# Computed longitudinal speed of sound and volume per atom of crystals of three elements

For 7 crystals of three elements, the table reports the longitudinal speed of sound and volume per atom. These are calculated values: LAMMPS 22 Jul 2025 was used with Stillinger-Weber throughout. Please keep in mind that the mean atomic mass follows from the formula alone and did not come out of the calculations.

```
crystal            longitudinal speed of sound (km/s)  volume per atom (Å³)  mean atomic mass (u)
CdHg2Se3 (Cmc2_1)                                3.33                  28.0                125.08
Hg5SeS4 (Cm)                                     3.49                  25.7                121.02
Zn5HgTe6 (Pm)                                    3.57                  29.2                107.76
Cd3Te2Se (Imm2)                                  3.61                  31.8                111.90
Cd2TeS (P-4m2)                                   3.92                  29.1                 96.12
Cd2TeS (Pmn2_1)                                  3.97                  29.1                 96.12
CdHgS2 (Pmn2_1)                                  4.15                  25.0                 94.28
```

There is a tendency, with some exceptions, for the longitudinal speed of sound to be lower in crystals where the mean atomic mass is higher. Not every pair follows the trend. Cd3Te2Se, whose mean atomic mass is higher than that of Zn5HgTe6 (111.90 u versus 107.76 u), has a longitudinal speed of sound of 3.61 km/s, which is higher than the 3.57 km/s found for Zn5HgTe6. Of all crystals in the table, CdHgS2 has the highest longitudinal speed of sound (4.15 km/s) and CdHg2Se3 the lowest (3.33 km/s). If the table is split into the 3 crystals that contain selenium and the rest, the mean longitudinal speed of sound is 3.48 km/s for the first group and 3.90 km/s for the second.